# Cadmium vacancies: maximum gap near the Fermi level and maximum shift of a host atom

We compute the maximum gap near the Fermi level and maximum shift of a host atom of 11 cadmium vacancies with r2SCAN, using the unnamed plane-wave code, and collect the results in the table.

| crystal | crystal structure | defect | max. gap near the Fermi level (eV) | max. shift of a host atom (Å) |
|---|---|---|---|---|
| Cd4HgTe4Se | Imm2 | Cd vacancy (next to 1 Se and 3 Te), cell of 29 atoms | 0.779 | 0.3 |
| ZnCd5Hg2Se8 | Cm | Cd vacancy (site 2 of 5), cell of 31 atoms | 0.817 | 0.2 |
| ZnCd2Hg2S5 | Cm | Cd vacancy (site 1 of 2), cell of 49 atoms | 0.980 | 0.2 |
| Cd6TeSe2S3 | Cm | Cd vacancy (site 6 of 6), cell of 35 atoms | 1.278 | 0.2 |
| CdTe | wurtzite | Cd vacancy, cell of 35 atoms | 1.288 | 0.3 |
| SrCaCd4P4 | C2/m | Cd vacancy (site 1 of 2), cell of 29 atoms | 1.301 | 0.3 |
| MgCd5Se6 | P3m1 | Cd vacancy (site 4 of 5), cell of 47 atoms | 1.327 | 0.3 |
| Cd6SeS5 | P3m1 | Cd vacancy (site 4 of 6), cell of 35 atoms | 1.402 | 0.1 |
| MgCdSeS | Pmm2 | Cd vacancy, cell of 31 atoms | 1.502 | 0.9 |
| ZnCdSn2O6 | R3 | Cd vacancy, cell of 39 atoms | 1.904 | 0.2 |
| CdSiSnO5 | C2/c | Cd vacancy, cell of 47 atoms | 2.393 | 0.2 |

At 2.393 eV, the maximum gap near the Fermi level of the Cd vacancy in CdSiSnO5 exceeds that of every other crystal here, and at 0.779 eV, the maximum gap near the Fermi level of the Cd vacancy in Cd4HgTe4Se falls below all the rest. We find no clear link between the maximum shift of a host atom and the maximum gap near the Fermi level in this set. For the 3 crystals that contain mercury, the mean maximum gap near the Fermi level is 0.859 eV, while the remaining crystals average 1.549 eV.